The following entries cover 7 crystals of four elements. Their static permittivity, refractive index, effective hole mass and birefringence are calculated values, obtained with r2SCAN in the unnamed plane-wave code.

| crystal | static relative permittivity | long-wavelength refractive index | hole mass (mₑ) | birefringence, extraordinary less ordinary index |
|---|---|---|---|---|
| NaLiTa2O6 (R3) | 16.6 | 1.92 | 2.540 | -0.32 |
| Li2TaNbO6 (R3) | 36.9 | 2.19 | 1.865 | -0.02 |
| Ca2ScBiO6 (R-3) | 37.1 | 2.09 | 1.393 | 0.01 |
| LiMg2InS4 (I-42m) | 6.8 | 2.04 | 0.693 | 0.03 |
| Be2InCuS4 (I-42m) | 9.0 | 2.47 | 0.605 | 0.06 |
| AlAgSiSe4 (I-4) | 8.5 | 2.49 | 0.921 | -0.05 |
| Mg2TiSnO6 (R3) | 14.2 | 2.01 | 1.685 | -0.19 |

On the whole, the effective hole mass is smaller where the birefringence is higher. Compared with AlAgSiSe4, Li2TaNbO6 has the higher birefringence (-0.02 against -0.05) and yet the larger effective hole mass (1.865 mₑ against 0.921 mₑ).

At one end of the range stands NaLiTa2O6, with an effective hole mass of 2.540 mₑ. At the other stands Be2InCuS4, with 0.605 mₑ. Among the entries, 4 crystals contain oxygen. Their mean effective hole mass is 1.871 mₑ, while that of the others is 0.740 mₑ. Such calculations leave open whether each of these crystals can be made, and some of them exist only on paper.